### Crystals that contain nickel compared by mean nearest-neighbour distance, formation energy and density

We report mean nearest-neighbour distance, formation energy and density of 14 crystals that contain nickel, all computed with r2SCAN using VASP 6.6.1. These calculations leave open whether all crystals can be made, and some are known only on paper.

```
crystal      structure  mean nearest-neighbour distance (Å)  formation energy (eV/atom)  density (g/cm³)
HfNi3             R-3m                                 2.51                     -0.5236             11.8
InNiAg2Au          R3m                                 2.73                      0.1037             11.4
NiIrSi2           P4mm                                 2.35                     -0.4754             10.1
NiCu4             R-3m                                 2.50                      0.0147              9.3
Ti4NiPt3Ge4        R3m                                 2.51                     -0.9093              9.2
NiPtAs4         P2_1/c                                 2.41                     -0.4246              9.0
MnNi3           I4/mmm                                 2.50                     -0.1832              8.5
HfNiRu2Si4          Pm                                 2.36                     -0.4564              8.0
Co6NiPdSi8          R3                                 2.31                     -0.4365              7.0
TiNiSiGe        Pmn2_1                                 2.41                     -0.3921              6.3
CoNiSi2         Pmn2_1                                 2.26                     -0.4630              6.2
V2CoNi2Si4        P3m1                                 2.33                     -0.1985              5.4
Al3NiAg           P3m1                                 2.47                     -0.3158              5.3
Co3NiSi8          Cmmm                                 2.29                     -0.4301              5.1
```

Mean nearest-neighbour distance and density tend to increase together across the table. Compared with NiIrSi2, MnNi3 has a larger mean nearest-neighbour distance, 2.50 Å against 2.35 Å, but a lower density, 8.5 g/cm³ against 10.1 g/cm³.